# Computed band gap, ionisation energy and electron affinity for films with (100) faces that contain nitrogen

We calculated the band gap, ionisation energy and electron affinity of 12 films with (100) faces that contain nitrogen with LDA, using SIESTA 5.4.2, and collected the results in the table below. Before the calculations, each structure was relaxed with PBEsol.

| crystal | crystal structure | film | band gap (eV) | ionisation energy (eV) | electron affinity (eV) |
|---|---|---|---|---|---|
| Y2Sc3N5(100) | C2/m | 19.0 Å | 0.34 | 2.9 | 2.59 |
| Sc3In2N5(100) | C2/m | 9.3 Å | 0.26 | 3.8 | 3.52 |
| YSc2InN4(100) | I-4m2 | 6.9 Å | 0.84 | 3.8 | 2.96 |
| MgGeN2(100) | Pna2_1 | 8.2 Å | 1.36 | 5.0 | 3.59 |
| Mg2SiSnN4(100) | I-4 | 11.8 Å | 0.20 | 5.3 | 5.11 |
| In3AsN2(100) | Imm2 | 3.7 Å | 1.54 | 5.3 | 3.80 |
| Ga3AsN2(100) | Imm2 | 5.1 Å | 0.93 | 5.4 | 4.46 |
| InAlN2(100) | Pna2_1 | 8.6 Å | 1.11 | 5.6 | 4.46 |
| ZnGeN2(100) | Pna2_1 | 5.4 Å | 1.61 | 5.8 | 4.24 |
| Si2CN4(100) | Aea2 | 8.3 Å | 3.46 | 6.8 | 3.29 |
| AlNO4(100) | P2_1 | 11.6 Å | 1.65 | 6.9 | 5.29 |
| TaNO(100) | C2/m | 6.2 Å | 2.25 | 7.5 | 5.27 |

The largest band gap belongs to Si2CN4(100) (3.46 eV), the smallest band gap to Mg2SiSnN4(100) (0.20 eV). The band gap mostly goes up with the ionisation energy. Mg2SiSnN4(100) and YSc2InN4(100) are an exception. Mg2SiSnN4(100) has a higher ionisation energy than YSc2InN4(100) (5.3 eV and 3.8 eV), but a smaller band gap (0.20 eV and 0.84 eV). The 3 crystals that contain scandium have a mean band gap of 0.48 eV, the rest one of 1.57 eV.